Below you find the band gaps for 11 crystals that contain tellurium. The numbers are calculated values. We used PBE+D4 in CP2K. Before these calculations, the structures had been relaxed with PBE. No calculation is behind the mean atomic mass. You can read it off the formula. Measured band gaps are usually larger than those calculated with PBE+D4.

| crystal | structure | mean atomic mass (u) | band gap (eV) |
|---|---|---|---|
| NaAuTe | P6_3/mmc | 115.9 | 0.00 |
| Zn2Hg2Te3Se | Pm | 124.2 | 0.00 |
| ZnHgTeSe | R3m | 118.1 | 0.00 |
| InBiTeO2 | I4mm | 96.7 | 0.00 |
| Au2BiSbTe4 | Cc | 154.4 | 0.00 |
| MgZnCd6Hg2Te10 | Pm | 122.1 | 0.24 |
| Cd5Te2S3 | I-4m2 | 91.3 | 0.43 |
| Zn7CdTe8 | R3m | 99.4 | 0.88 |
| Zn4CdTe5 | I-4m2 | 101.2 | 0.89 |
| TeO3 | R-3c | 43.9 | 0.99 |
| KNaTe | Pnma | 63.2 | 1.89 |

Among the crystals that contain mercury, 3 in all, the mean band gap is 0.08 eV. Among the others it is 0.64 eV. Crystals with a higher mean atomic mass tend to have a smaller band gap. MgZnCd6Hg2Te10 and InBiTeO2 break the pattern. MgZnCd6Hg2Te10 has the higher mean atomic mass, at 122.1 u against 96.7 u. Its band gap, 0.24 eV, is larger than the 0.00 eV of InBiTeO2.